Below you find the distance to the site's neighbours and change in volume per atom for 15 point defects in crystals that contain silicon. The numbers are calculated values. We used PBE in CP2K.

```
crystal   crystal structure                                                                defect  mean distance to neighbours (Å)  change in volume (%)
WSiGe                    Cm                                                              16.7% Bi                             2.84                   4.9
PdPtSi2              Pmc2_1                       25% As, +2.4% biaxial strain in the (010) plane                             2.70                   2.7
PtSi                   Pnma                                                                25% Ge                             2.70                   2.7
Ti3TaSi4               Pmmm                                                              16.7% Zr                             2.88                   2.7
SrAl2Si2              P-3m1                                            In-doped, cell of 30 atoms                             2.73                   2.1
Si3Ge3N8                 Pm                                                               6.25% O                             1.89                   1.5
Si3Sn5                P-43m                                            Al-doped, cell of 32 atoms                             2.70                   0.6
Si2Ge5Sn               P3m1                                            Sb-doped, cell of 32 atoms                             2.65                   0.4
ZnHgSiS4                I-4                                            Ge-doped, cell of 56 atoms                             2.25                   0.4
SiGe                   Imm2     As-doped, −1% biaxial strain in the (001) plane, cell of 32 atoms                             2.47                   0.3
Si                     Ia-3                                                              1.56% As                             2.47                   0.2
Si2Ge                 P-3m1  Co-doped, −1.2% biaxial strain in the (0001) plane, cell of 54 atoms                             2.23                   0.0
Si8GeC7                  Pm                                                               12.5% P                             1.89                  -0.1
WSi2                 I4/mmm                                                               11.1% V                             2.59                  -0.6
Si5Ge                Cmc2_1                                                               16.7% P                             2.34                  -0.9
```

The change in volume per atom spans a range from -0.9 % for Si5Ge with 16.7% P to 4.9 % for WSiGe with 16.7% Bi. Crystals with a larger distance to the site's neighbours tend to have a larger change in volume per atom as well. Compare WSi2 with 11.1% V with Si3Ge3N8 with 6.25% O. The distance to the site's neighbours is 2.59 Å for WSi2 with 11.1% V and 1.89 Å for Si3Ge3N8 with 6.25% O. By the tendency, you would expect the opposite of what we find: the change in volume per atom of WSi2 with 11.1% V is smaller, -0.6 % against 1.5 %.